# Results for crystals of the CsCl type: Poisson's ratio, density, Young's modulus and Debye temperature

The calculations used CHGNet 0.3.0 as implemented in the chgnet package. They were carried out for 7 crystals of the CsCl type. The table gives the resulting Poisson's ratio, density, Young's modulus and Debye temperature.

| crystal | Poisson's ratio | density (g/cm³) | Young's modulus (GPa) | elastic Debye temperature (K) |
|---|---|---|---|---|
| MgSc | 0.395 | 2.51 | 20.1 | 201.0 |
| YMg | 0.411 | 3.42 | 25.2 | 180.7 |
| YZn | 0.411 | 5.55 | 28.8 | 160.8 |
| AlCo | 0.352 | 6.14 | 150.5 | 445.2 |
| ZrZn | 0.446 | 7.00 | 26.2 | 145.7 |
| AlRu | 0.395 | 7.89 | 127.2 | 340.2 |
| AlIr | 0.379 | 13.26 | 162.3 | 295.6 |

Crystals with a higher Young's modulus mostly have a higher density as well. YZn does not fit this pattern when set beside ZrZn. Its Young's modulus is higher, 28.8 GPa against 26.2 GPa. Its density is lower, 5.55 g/cm³ against 7.00 g/cm³. AlIr has the highest density of the table, 13.26 g/cm³. MgSc has the lowest, 2.51 g/cm³.